Young's modulus, elastic constant C11 and density of crystals that contain niobium

The following table reports the Young's modulus, elastic constant C11 and density of 10 crystals that contain niobium. All values were computed at the PET-MAD-S 1.6 level with UPET.

| crystal | Young's modulus (GPa) | C11 (GPa) | density (g/cm³) |
|---|---|---|---|
| TiNbN2 (R3m) | 118.6 | 245.92 | 5.6 |
| Sc2TaNbN4 (P-6m2) | 447.1 | 501.91 | 8.1 |
| NbBi (I4_1md) | 161.9 | 199.50 | 10.9 |
| ZrHfNbN3 (I4mm) | 295.3 | 405.58 | 9.7 |
| NbRu11 (R32) | 323.3 | 415.73 | 12.0 |
| Zr2Nb2C3N (R-3m) | 363.8 | 433.81 | 7.2 |
| NbSi3Ge2C2 (P3m1) | 120.8 | 172.32 | 4.4 |
| Hf2TaNbN4 (P3m1) | 436.3 | 493.46 | 12.9 |
| NbAl2Ru3 (P-3m1) | 303.9 | 367.79 | 8.8 |
| Zr3Nb2C5 (I4/mmm) | 405.0 | 446.86 | 7.0 |

- The highest Young's modulus in the table is that of Sc2TaNbN4, at 447.1 GPa, whereas TiNbN2, at 118.6 GPa, has the lowest.
- In general, a higher elastic constant C11 is accompanied by a higher Young's modulus.
- An exception is TiNbN2: its elastic constant C11 (245.92 GPa) is higher than that of NbBi (199.50 GPa), yet its Young's modulus (118.6 GPa) is lower than that of NbBi (161.9 GPa).